Nitrogen-doped crystals that contain oxygen: gap between filled and empty levels and change in volume per atom

Calculated values of gap between filled and empty levels and change in volume per atom for 11 nitrogen-doped crystals that contain oxygen are collected in the table. The calculations used PBEsol in VASP.

| crystal | crystal structure | defect | gap between filled and empty levels (eV) | change in volume (%) |
|---|---|---|---|---|
| SiGeO4 | Cmmm | N-doped, cell of 24 atoms | 0.64 | 0.793 |
| Ca6PtO8 | Fm-3m | N-doped, cell of 60 atoms | 0.00 | 0.495 |
| Zr2HfTiO8 | Pm | N-doped, cell of 24 atoms | 0.40 | 0.816 |
| ZnCr2O4 | spinel | N-doped, cell of 28 atoms | 0.00 | -0.441 |
| Ca3SiO5 | R3m | N-doped, cell of 27 atoms | 0.00 | 0.527 |
| SnSiO4 | Cmmm | N-doped, +0.8% biaxial strain in the (001) plane, cell of 24 atoms | 0.44 | 0.442 |
| YTaO4 | P2_1 | N-doped, cell of 24 atoms | 0.64 | 1.111 |
| WMoO6 | P4cc | N-doped, cell of 32 atoms | 0.00 | 0.583 |
| SiO2 | I-42d | N-doped, cell of 24 atoms | 0.66 | 1.252 |
| LaNbO4 | C2/c | N-doped, cell of 24 atoms | 0.32 | 0.672 |
| Ba2HfTiO6 | P4mm | N-doped, cell of 30 atoms | 0.21 | 0.976 |

A tendency is clear: where the gap between filled and empty levels is larger, the change in volume per atom is mostly larger too. Compare N-doped SnSiO4 with N-doped WMoO6: N-doped SnSiO4 has the larger gap between filled and empty levels, 0.44 eV against 0.00 eV, and still its change in volume per atom (0.442 %) is smaller than that of N-doped WMoO6 (0.583 %).